Using VASP 6.6.1 at the r2SCAN level, we computed the gap between filled and empty levels and maximum atomic spin moment of 14 point defects in crystals that contain chlorine. The table collects these results.

```
crystal       crystal structure                                              defect  gap between filled and empty levels (eV)  max. spin moment of an atom (μB)
Rb2MnCl6                  Fm-3m                           I-doped, cell of 36 atoms                                     0.722                               3.2
RbNiCl3                P6_3/mmc                        Ni vacancy, cell of 29 atoms                                     0.000                               1.5
PbClF                    P4/nmm                           S-doped, cell of 24 atoms                                     0.985                               0.5
K2BrCl                     R-3m                          Se-doped, cell of 28 atoms                                     0.865                               0.5
KCl                   CsCl type                           S-doped, cell of 32 atoms                                     0.000                               0.5
NaCl                  rock salt                          Se-doped, cell of 32 atoms                                     0.000                               0.5
SrCl2                  fluorite                                              25% Se                                     0.000                               0.5
CdCl2                         –                                     14.3% Sb, sheet                                     1.065                               0.4
ZrBN2Cl                   I-4m2                           C-doped, cell of 25 atoms                                     1.352                               0.3
Ba2BiSbCl2O4               Amm2   Bi-on-Ba antisite (site 2 of 2), cell of 30 atoms                                     0.586                               0.3
K4ICl3                    Pm-3m  K vacancy (next to 4 Cl and 2 I), cell of 31 atoms                                     0.899                               0.3
K2PdCl4                  P4/mmm                         K vacancy, cell of 27 atoms                                     0.000                               0.1
Rb2SnCl6                  Fm-3m                          Ga-doped, cell of 36 atoms                                     0.000                               0.1
BaCl2                      Pnma         Cl vacancy (12-fold site), cell of 23 atoms                                     0.875                               0.0
```

The maximum atomic spin moment does not follow the gap between filled and empty levels in any recognisable way in this set.